## Volume per atom and degree of spin polarisation near the Fermi level of crystals that contain platinum

For 11 crystals that contain platinum, the volume per atom and degree of spin polarisation near the Fermi level were calculated with PBEsol in VASP and are given in the table.

| crystal | volume per atom (Å³) | degree of spin polarisation (%) |
|---|---|---|
| Ni5Pd2Pt (P4/mmm) | 12.1 | 71.33 |
| Co2Ni5Pt (P4/mmm) | 11.0 | 75.23 |
| CoNi3Pt2 (Cm) | 12.2 | 67.09 |
| FePt (WC type) | 13.5 | 48.44 |
| HfCoPtSi2 (Cmme) | 14.2 | 5.43 |
| Fe4Pt (I4/mmm) | 12.1 | 47.52 |
| MnAl5Co2CuPt (Pm) | 12.4 | 1.40 |
| MnAlPt (P6_3/mmc) | 14.1 | 36.65 |
| Co2Ni2Pt (R-3m) | 11.7 | 73.68 |
| CoNi3PdPt3 (P-4m2) | 12.8 | 50.36 |
| FeNiPt2 (P3m1) | 13.3 | 38.83 |

The degree of spin polarisation near the Fermi level ranges from 1.40 % for MnAl5Co2CuPt to 75.23 % for Co2Ni5Pt. Crystals with a larger volume per atom tend to have a lower degree of spin polarisation near the Fermi level. FePt and MnAl5Co2CuPt are one exception to this tendency: FePt has the larger volume per atom (13.5 Å³ against 12.4 Å³), yet its degree of spin polarisation near the Fermi level is higher (48.44 % against 1.40 %). CoNi3PdPt3 and Fe4Pt also depart from the tendency. Although CoNi3PdPt3 has the larger volume per atom of the two (12.8 Å³ against 12.1 Å³), its degree of spin polarisation near the Fermi level of 50.36 % is higher than the 47.52 % found for Fe4Pt. With a volume per atom of 14.2 Å³, HfCoPtSi2 is close to MnAlPt at 14.1 Å³. The degree of spin polarisation near the Fermi level of HfCoPtSi2, 5.43 %, differs clearly from the 36.65 % of MnAlPt.